For 8 crystals of space group P4/nmm, the mean nearest-neighbour distance, lattice parameter c and density were calculated with RPBE+D3. The calculations were run in VASP, and the results are collected in the table.

| crystal | mean nearest-neighbour distance (Å) | c (Å) | density (g/cm³) |
|---|---|---|---|
| BiBrO | 2.65 | 8.27 | 7.701 |
| BiIO | 2.73 | 9.33 | 7.596 |
| BiClO | 2.60 | 7.53 | 7.350 |
| LiMgBi | 2.88 | 7.18 | 5.772 |
| SrSnP | 2.69 | 9.07 | 4.473 |
| MgSnP | 2.55 | 8.82 | 4.271 |
| LiSnP | 2.48 | 9.10 | 3.917 |
| LiAlSi | 2.57 | 6.63 | 1.964 |

The largest lattice parameter c in the table is found for BiIO (9.33 Å), the smallest for LiAlSi (6.63 Å). When the lattice parameter c and the density are compared across the table, no consistent relation is found. Down the group, the lattice parameter c is found to increase at each step (BiClO 7.53 Å, BiBrO 8.27 Å, BiIO 9.33 Å).